### Density and mean nearest-neighbour distance for a set of crystals of three elements

Using SIESTA 5.4.2 with LDA, we calculated the density and mean nearest-neighbour distance of 13 crystals of three elements. Here are the numbers. Unlike the other columns, the mean atomic mass is simply worked out from the formula.

```
crystal,structure,density (g/cm³),mean atomic mass (u),mean nearest-neighbour distance (Å)
Ru3Mo3P2,Pm,9.8,82,2.421
HfTiH4,P4/mmm,8.4,38,1.928
CdPb4Se5,I4/mmm,8.2,134,2.888
ZnCdSe2,R-3m,7.0,84,2.677
Sn2CO2,I-4m2,6.6,56,2.046
ZrNiSi2,Pmn2_1,6.2,52,2.426
ScInO3,R-3c,5.8,42,2.048
LiScTe4,P2_1/c,5.8,94,2.821
Cu2ICl,P-4m2,5.5,72,2.369
Sb4Se3S3,P2/m,5.4,82,2.745
YAl2N3,Immm,4.9,31,2.056
AlBAs2,P-3m1,4.4,47,2.173
TiSiC2,P3m1,3.7,25,1.908
```

On the whole, the mean nearest-neighbour distance goes up with the mean atomic mass: where the mean atomic mass is higher, the mean nearest-neighbour distance is mostly larger too. For Sn2CO2 against YAl2N3 it works the other way: the higher mean atomic mass belongs to Sn2CO2 (56 u against 31 u), but the mean nearest-neighbour distance of Sn2CO2 is smaller (2.046 Å against 2.056 Å).

The densities may be slightly high, since LDA usually gives volumes slightly smaller than measured.